Below are 9 crystals of space group P3 that contain nitrogen. The columns give their lattice parameters c. These values come from PBEsol calculations in Quantum ESPRESSO. The mean atomic mass is a property of the formula. The calculations do not produce it.

```
crystal	mean atomic mass (u)	c (Å)
Ta2RuN3	84.2	5.79
Ta2Nb3VN6	64.6	5.70
Sc2AlGa3PN5	35.6	5.33
Ta2WN3	98.0	5.77
Ta2VN3	75.8	5.66
Ta2NbN3	82.8	5.78
AlGa4InN6	42.1	5.23
Ta3WMo2N6	83.6	5.74
Ta3W2MoN6	90.9	5.75
```

Ta2RuN3 has the largest lattice parameter c in the table, at 5.79 Å. AlGa4InN6 has the smallest, at 5.23 Å. The lattice parameter c mostly grows with the mean atomic mass. A few crystals may break this pattern.

Compare Ta2WN3 with Ta2RuN3. The mean atomic mass is higher for Ta2WN3, at 98.0 u against 84.2 u. The lattice parameter c of Ta2WN3, 5.77 Å, is nevertheless smaller than that of Ta2RuN3, 5.79 Å. Ta3W2MoN6 and Ta2NbN3 are also an exception. Ta3W2MoN6 has the higher mean atomic mass, with 90.9 u against 82.8 u. Yet its lattice parameter c is smaller, with 5.75 Å against 5.78 Å.